### Crystals of space group Cm: minimum direct gap and effective hole mass

Listed here are 10 crystals of space group Cm together with their minimum direct gap and effective hole mass. The values were computed with MS2 in VASP 6.6.1. Before these calculations, the structures were relaxed with r2SCAN, which is not the method used here. The mean atomic mass in the table is not a result of the calculations. It follows directly from the chemical formula.

| crystal | mean atomic mass (u) | minimum direct gap (eV) | hole mass (mₑ) |
|---|---|---|---|
| Cd6HgTe6Se | 123 | 0.590 | 0.15 |
| AlGa2SbAs2 | 73 | 0.958 | 0.15 |
| Al3Ga3Sb4As2 | 77 | 0.716 | 0.18 |
| Zn5HgTe6 | 108 | 1.038 | 0.19 |
| ZnCd6Te6Se | 113 | 0.910 | 0.19 |
| Ge3SnTe4 | 106 | 0.529 | 0.19 |
| AlGa2As2P | 58 | 1.831 | 0.22 |
| MgCd6Te6Se | 110 | 1.090 | 0.23 |
| Al4Sb2AsP | 57 | 0.991 | 0.26 |
| Zn2SeS | 60 | 2.022 | 0.44 |

A larger effective hole mass mostly goes together with a larger minimum direct gap in this table. Ge3SnTe4 and AlGa2SbAs2 do not follow the tendency. The effective hole mass is 0.19 mₑ for Ge3SnTe4 and 0.15 mₑ for AlGa2SbAs2, so larger for Ge3SnTe4, while the minimum direct gap of Ge3SnTe4 (0.529 eV) is smaller than that of AlGa2SbAs2 (0.958 eV). Averaged over the 5 crystals that contain tellurium, the minimum direct gap is 0.831 eV, against 1.304 eV for the remaining crystals. Among these crystals the minimum direct gap is largest for Zn2SeS (2.022 eV) and smallest for Ge3SnTe4 (0.529 eV).